Values for effective hole mass, lattice parameter a and density of 9 crystals with the wurtzite structure come from PBE calculations run in ABINIT 10.8.3.

\begin{tabular}{lrrr}
\hline
crystal & hole mass (mₑ) & a (Å) & density (g/cm³) \\
\hline
BeO & 1.0 & 2.71 & 3.0 \\
SiC & 0.7 & 3.09 & 3.2 \\
GaN & 0.4 & 3.22 & 5.9 \\
BeS & 0.6 & 3.44 & 2.4 \\
BeSe & 0.4 & 3.65 & 4.2 \\
GaP & 0.2 & 3.88 & 4.0 \\
SiGe & 0.2 & 3.94 & 3.8 \\
InP & 0.1 & 4.21 & 4.6 \\
CdTe & 0.2 & 4.68 & 5.5 \\
\hline
\end{tabular}

Where the lattice parameter a is larger, the effective hole mass is mostly smaller. One exception is BeS. Its lattice parameter a is larger than that of GaN (3.44 Å vs 3.22 Å), but its effective hole mass is larger (0.6 mₑ vs 0.4 mₑ).

Expect slightly too large volumes from PBE, and correspondingly slightly low densities.